### Worked example: longitudinal speed of sound and elastic constant C12 of crystals of space group P3m1 that contain silver

The following table contains calculated values of longitudinal speed of sound and elastic constant C12 for 14 crystals of space group P3m1 that contain silver. The calculations were carried out in LAMMPS 22 Jul 2025 with EAM.

| crystal | longitudinal speed of sound (km/s) | C12 (GPa) |
|---|---|---|
| Ti2CuAg | 4.73 | 93.1 |
| CuAg | 4.53 | 124.7 |
| Ni3CuAg2 | 4.17 | 102.5 |
| Co3NiCu8Ag4 | 4.30 | 111.7 |
| TiAlAg | 4.46 | 74.3 |
| Co10NiAg | 5.25 | 143.8 |
| AlCuAg2 | 4.30 | 96.6 |
| NiAg | 4.16 | 97.2 |
| Co2CuAg | 4.55 | 119.6 |
| CuAgPt | 3.90 | 131.8 |
| Co5Ni4Ag | 5.06 | 132.9 |
| CoNi3Cu8Ag4 | 4.20 | 106.8 |
| AlCoAg | 5.21 | 102.8 |
| Al2Cu3Ag | 4.72 | 88.2 |

For Co10NiAg, the longitudinal speed of sound is highest in the table, at 5.25 km/s. For CuAgPt, it is lowest, at 3.90 km/s. From these values, no clear connection between longitudinal speed of sound and elastic constant C12 can be drawn. The longitudinal speed of sound of Co10NiAg (5.25 km/s) is close to that of AlCoAg (5.21 km/s). Their elastic constant C12, however, differs clearly, with 143.8 GPa for Co10NiAg against 102.8 GPa for AlCoAg.